This record gives calculated bulk modulus, Young's modulus and basal-plane Drude plasma energy for 11 crystals of space group I4/mmm. The calculations were run in VASP with PBEsol.

\begin{tabular}{lrrr}
\hline
crystal & bulk modulus (GPa) & Young's modulus (GPa) & basal-plane Drude plasma energy (eV) \\
\hline
LaRu2As2 & 116.01 & 158 & 2.718 \\
SrPd2As2 & 92.17 & 99 & 4.360 \\
TaMo2 & 260.08 & 303 & 7.407 \\
YC2 & 123.52 & 117 & 6.569 \\
W2Mo & 310.32 & 379 & 7.895 \\
Ba & 9.31 & 16 & 3.039 \\
ZrTi2C3 & 247.02 & 426 & 2.778 \\
KCu2Se2 & 38.30 & 42 & 3.210 \\
LaRu2P2 & 124.78 & 189 & 3.737 \\
Nb2W3 & 263.33 & 292 & 7.569 \\
Zr2HfCN2 & 264.30 & 441 & 7.204 \\
\hline
\end{tabular}

As a rule, where the basal-plane Drude plasma energy was higher, the bulk modulus was higher too. Against the tendency, SrPd2As2 shows a higher basal-plane Drude plasma energy than ZrTi2C3 (4.360 eV vs. 2.778 eV), while its bulk modulus is lower (92.17 GPa vs. 247.02 GPa). Another departure from the tendency was recorded for Ba against LaRu2As2. Although Ba had the higher basal-plane Drude plasma energy of the two (3.039 eV versus 2.718 eV), its bulk modulus was lower than that of LaRu2As2 (9.31 GPa versus 116.01 GPa).